# Comparing crystals of space group P2_1/m that contain silicon by lattice parameter b, lattice parameter c and density

Each of the 9 crystals of space group P2_1/m that contain silicon in this table comes with its lattice parameter b, lattice parameter c and density, as calculated with WC in SIESTA.

```
crystal	b (Å)	c (Å)	density (g/cm³)
TiPtSi2	3.7184	6.0058	8.002
ZrVSi2	3.6939	6.5553	5.371
ZrTaSi2	3.7695	6.6745	8.432
ZrTiSi2	3.7035	6.7593	5.028
ZrHfSi2	3.7735	6.9043	7.909
TiPdSi2	3.5187	6.9086	5.891
TiTaSi4	3.5785	7.0446	6.546
TiNbSi4	3.5804	7.0531	4.846
NiPdSi2	3.3975	7.9819	6.849
```

No crystal in the table exceeds the lattice parameter c of NiPdSi2, at 7.9819 Å, and none falls below that of TiPtSi2, at 6.0058 Å. Crystals with a larger lattice parameter c tend to have a smaller lattice parameter b, though not in every case.

ZrHfSi2 and ZrVSi2 go against this trend. ZrHfSi2 has the larger lattice parameter c (6.9043 Å against 6.5553 Å), yet its lattice parameter b is larger, at 3.7735 Å against 3.6939 Å. The comparison of TiNbSi4 with TiPdSi2 also goes against the trend. The lattice parameter c of TiNbSi4 is larger (7.0531 Å versus 6.9086 Å), while its lattice parameter b (3.5804 Å) is larger than that of TiPdSi2 (3.5187 Å).